### Computed values of minimum direct gaps: crystals of two elements

Calculations with HSE06@PBE in GPAW gave the minimum direct gaps shown here for 10 crystals of two elements. The crystal structures were relaxed beforehand with PBE+D3(BJ). Mean atomic masses are taken from the formulas, not from the calculations.

| crystal | structure | minimum direct gap (eV) | mean atomic mass (u) |
|---|---|---|---|
| As2Te3 | C2/m | 0.80 | 107 |
| As2Se3 | C2/m | 1.12 | 77 |
| Sb2Se3 | Pnma | 1.24 | 96 |
| As2S3 | C2/m | 1.60 | 49 |
| SnCl4 | I4/mmm | 2.62 | 52 |
| HfS2 | P6_3mc | 2.91 | 81 |
| PtO2 | CdI2 type | 3.42 | 76 |
| ZnCl2 | P4_2/nmc | 5.24 | 45 |
| BaCl2 | fluorite | 6.94 | 69 |
| H2O | I4_1/amd | 7.41 | 6 |

The table shows a tendency for the minimum direct gap to be smaller in crystals whose mean atomic mass is higher. The tendency does not hold in every case. Compare PtO2 and As2S3: the former has the higher mean atomic mass (76 u against 49 u), but its minimum direct gap is larger (3.42 eV against 1.60 eV). Averaged over the 3 crystals that contain arsenic, the minimum direct gap is 1.17 eV. Over the others it is 4.25 eV.